Computed values for point defects in crystals that contain titanium: maximum atomic spin moment and change in volume per atom

The following table contains the maximum atomic spin moment and change in volume per atom of 17 point defects in crystals that contain titanium. None of the values are measured. They were obtained from calculations with PBE in Quantum ESPRESSO 7.5.

| crystal | crystal structure | defect | max. spin moment of an atom (μB) | change in volume (%) |
|---|---|---|---|---|
| TiMoN2 | P3m1 | 25% P | 0.003 | 10.9 |
| PbTiO3 | P4mm | Bi-doped, cell of 30 atoms | 0.231 | 6.0 |
| TiSiO4 | C2 | 12.5% F | 0.335 | 3.8 |
| MgTiB2O6 | R-3 | Ag-doped, cell of 40 atoms | 0.442 | 2.6 |
| SrTi2PbO6 | Pmm2 | 16.7% N | 0.553 | 2.4 |
| Ba2TiPbO6 | Fm-3m | 16.7% N | 0.629 | 2.1 |
| HfTi3O8 | P2/m | 6.25% F | 0.283 | 1.7 |
| TiVO3 | R3c | Hf-doped, cell of 40 atoms | 1.509 | 1.7 |
| Ba2ZrTiO6 | Fm-3m | 8.33% N | 0.537 | 1.2 |
| TiO2 | I4_1/amd | N-doped, cell of 30 atoms | 0.539 | 0.4 |
| Sr3Ti2O7 | I4/mmm | 3.57% N | 0.538 | 0.4 |
| TiFeO3 | R3c | Mg-doped, cell of 40 atoms | 3.319 | 0.2 |
| ZrTi3O8 | C222 | V-doped, cell of 36 atoms | 0.708 | 0.2 |
| Ti3NiO6 | R3 | Mg-doped, cell of 40 atoms | 1.105 | 0.0 |
| ZrTi2VC4 | Pmmm | Mn-doped, cell of 32 atoms | 2.152 | -0.1 |
| Ti3Al2W3C4 | P-3m1 | 25% Fe | 2.093 | -1.2 |
| SrTiO3 | cubic perovskite | 25% V | 0.589 | -1.3 |

A larger change in volume per atom usually goes together with a smaller maximum atomic spin moment in this table. The comparison of Mg-doped TiFeO3 with SrTiO3 with 25% V runs against this pattern. Although Mg-doped TiFeO3 has a larger change in volume per atom (0.2 % versus -1.3 %), its maximum atomic spin moment of 3.319 μB is larger than that of SrTiO3 with 25% V (0.589 μB). The largest change in volume per atom in the table belongs to TiMoN2 with 25% P (10.9 %), while SrTiO3 with 25% V has the smallest (-1.3 %).